## Crystals of space group P-3m1: calculated static permittivity, Young's modulus and Debye temperature

Calculated values only: static permittivity, Young's modulus and Debye temperature of 8 crystals of space group P-3m1, obtained with VASP 6.6.1 at the PBE level.

```
crystal    static relative permittivity  Young's modulus (GPa)  elastic Debye temperature (K)
ScAlCu2O4                            12                 145.41                          502.7
NaLiTa2O4                            13                 255.57                          510.8
Sc2InN3                              50                 284.96                          647.8
ScAlInN3                             37                 307.29                          688.5
Sc2GaInO6                            30                 112.91                          418.5
BaMg2P2                              16                  91.10                          382.2
Rb3BrCl2                             10                  18.94                          152.2
ScGaCu2O4                            12                 130.72                          445.0
```

There is no exception here: the Young's modulus follows the order of the Debye temperature throughout. Mean Debye temperature: 540.5 K for the 5 crystals that contain scandium, 348.4 K for all others. Of all entries, ScAlInN3 has the highest Debye temperature (688.5 K) and Rb3BrCl2 the lowest (152.2 K).